The table below lists lattice parameter a and estimated Vickers hardness for 11 crystals of space group Imm2 that contain arsenic, calculated with MACE-MPA-0 in MACE. The mean atomic masses were worked out from the formulas alone.

```
crystal      a (Å)  estimated Vickers hardness (GPa)  mean atomic mass (u)
Ga3AsP2     3.9404                              6.41                 57.67
Al3In2As5   4.1635                              4.16                 68.52
AlIn4AsP4   4.1791                              4.51                 68.51
Al3SbAs2    4.1415                              4.60                 58.76
Al2In3As5   4.2350                              3.83                 77.30
In2BAsP2    3.8866                              4.03                 62.89
In3AsP2     4.2738                              3.95                 80.22
Al3AsP2     3.9266                              6.40                 36.30
Al3As2P     3.9812                              5.88                 43.63
Al3In2As4P  4.1295                              4.50                 64.12
Ga3In2As5   4.1816                              3.82                 81.34
```

Ga3AsP2 has the highest estimated Vickers hardness here, at 6.41 GPa, and Ga3In2As5 the lowest, at 3.82 GPa. On the whole, the mean atomic mass falls as the estimated Vickers hardness rises: where the estimated Vickers hardness is higher, the mean atomic mass is mostly lower.

The tendency does not hold for AlIn4AsP4 and In2BAsP2. Although AlIn4AsP4 has the higher estimated Vickers hardness, 4.51 GPa compared with 4.03 GPa, its mean atomic mass of 68.51 u is higher than the 62.89 u of In2BAsP2. The mean estimated Vickers hardness is 4.11 GPa for the 7 crystals that contain indium and 5.82 GPa for the rest. Down the group the estimated Vickers hardness neither rises nor falls all the way: Al3AsP2 6.40 GPa, Ga3AsP2 6.41 GPa, In3AsP2 3.95 GPa.